Minimum direct gaps for a set of crystals that contain aluminium

Below are the minimum direct gaps of 10 crystals that contain aluminium. They come from r2SCAN calculations in VASP. Before these calculations, all structures had been relaxed with PBEsol. Mean atomic masses are taken from the formula alone.

```
crystal      structure  mean atomic mass (u)  minimum direct gap (eV)
AlIn3Sb2As2         Pm                    96                      0.3
AlBiO3             R3c                    57                      3.4
Al5GaAs6          Pmm2                    55                      1.8
AlGaIn2S6        P-6m2                    52                      0.9
ScAlIn2N4         P3m1                    45                      1.3
ZrZnAl2N4           Pm                    33                      3.0
GaAlN2            C2/m                    31                      3.0
Al2O3           P3_121                    20                      4.3
Al7BN8              Cm                    19                      4.7
AlH3              Pnnm                     8                      4.0
```

Al7BN8 has the largest minimum direct gap, 4.7 eV. AlIn3Sb2As2 has the smallest minimum direct gap, 0.3 eV. The minimum direct gap largely runs against the mean atomic mass. Crystals with a higher mean atomic mass mostly show a smaller minimum direct gap. Compare AlBiO3 with ScAlIn2N4. The mean atomic mass of AlBiO3 is higher, at 57 u against 45 u. But its minimum direct gap is larger, at 3.4 eV against 1.3 eV. On average, the minimum direct gap is 0.8 eV for the 3 crystals that contain indium. For the rest, it is 3.5 eV.